The following table holds the formation energy and mean nearest-neighbour distance of 19 crystals of space group Pmn2_1. The values come from calculations in VASP with PBE.

| crystal | formation energy (eV/atom) | mean nearest-neighbour distance (Å) |
|---|---|---|
| Co2SeC | 0.1512 | 2.0018 |
| CuAgAs2Te2 | -0.0171 | 2.5309 |
| SrMgB8 | -0.1222 | 1.8981 |
| In2SbAs | -0.1684 | 2.7247 |
| Hf2SiPb | -0.1833 | 2.7222 |
| AuRhGe2 | -0.2271 | 2.5149 |
| InNi2As | -0.2399 | 2.4435 |
| CoNiB2 | -0.3247 | 1.9550 |
| AlNiPdBi | -0.3264 | 2.6000 |
| InCuSe2 | -0.3945 | 2.4888 |
| TiNiSiGe | -0.4012 | 2.4339 |
| MnCu2SiS4 | -0.5123 | 2.2241 |
| CdPbSe2 | -0.5150 | 2.7673 |
| IrRuSi2 | -0.6525 | 2.4428 |
| ZrCoSi2 | -0.6575 | 2.4388 |
| Ti2Ni2SiGe | -0.7614 | 2.4223 |
| Sc2Ru2SiGe | -0.7910 | 2.5646 |
| WSnO5 | -1.7839 | 1.9001 |
| Sc2TiPbO6 | -2.8183 | 2.0496 |

Co2SeC shows the highest formation energy in the table, 0.1512 eV/atom. The lowest formation energy, -2.8183 eV/atom, belongs to Sc2TiPbO6. Ordering the crystals by formation energy gives no recognisable order in the mean nearest-neighbour distance. MnCu2SiS4 and CdPbSe2 have nearly the same formation energy (-0.5123 eV/atom and -0.5150 eV/atom) but clearly different mean nearest-neighbour distances (2.2241 Å and 2.7673 Å).

The calculations say nothing about whether every crystal here can be made. Some have so far existed only on paper.